## Computed maximum gap near the Fermi level and maximum atomic spin moment of point defects in crystals that contain silicon

The table below lists the maximum gap near the Fermi level and maximum atomic spin moment of 18 point defects in crystals that contain silicon. I calculated all values with r2SCAN in the unnamed plane-wave code. All structures come from an earlier relaxation with PBE.

```
crystal      crystal structure                                            defect  max. gap near the Fermi level (eV)  max. spin moment of an atom (μB)
Si3GeO8                   Immm                        Fe-doped, cell of 36 atoms                               0.964                             1.568
Hf2SiSnO8                I-4m2                      Si vacancy, cell of 47 atoms                               1.827                             0.732
TiSi2O6                     C2                         F-doped, cell of 36 atoms                               3.418                             0.560
SiO2                     I-42d        middle pair of N dopants, cell of 24 atoms                               3.582                             0.552
Mg2SiGeO6                   R3                      Ge vacancy, cell of 39 atoms                               3.766                             0.519
ZrHfSi2O8                  I-4                      Zr vacancy, cell of 59 atoms                               3.814                             0.408
ScInSiGeO7                  P1                         P-doped, cell of 33 atoms                               1.479                             0.354
WSiO4                    I-4m2                        Al-doped, cell of 24 atoms                               1.996                             0.304
HfSiO4                I4_1/amd                         P-doped, cell of 36 atoms                               2.176                             0.293
SiC                     P6_3mc                  C interstitial, cell of 73 atoms                               0.870                             0.240
ZnSiN2                  Pna2_1                        Bi-doped, cell of 32 atoms                               1.251                             0.206
Cs3La3Si2I4                 Cc                        Ca-doped, cell of 24 atoms                               0.609                             0.182
In2SiGeO7                   Cm                        Hg-doped, cell of 44 atoms                               2.179                             0.166
MgZnSi2N4                 P2_1  Si-on-N antisite (site 2 of 4), cell of 32 atoms                               2.086                             0.153
MgHfSi2O7                   C2                        Ga-doped, cell of 33 atoms                               5.263                             0.149
Si5GeN8                    I-4                        Bi-doped, cell of 56 atoms                               1.986                             0.145
LuScSi2O7                   C2                        Cd-doped, cell of 44 atoms                               4.909                             0.125
ZnAl6SiN8                   Pm  Zn-on-N antisite (site 5 of 6), cell of 32 atoms                               1.516                             0.070
```

Knowing the maximum atomic spin moment of a crystal in this table tells me little about its maximum gap near the Fermi level. The 12 crystals that contain oxygen have a mean maximum atomic spin moment of 0.478 μB, the others one of 0.166 μB. The maximum atomic spin moment ranges from 0.070 μB for the Zn-on-N antisite in ZnAl6SiN8 to 1.568 μB for Fe-doped Si3GeO8.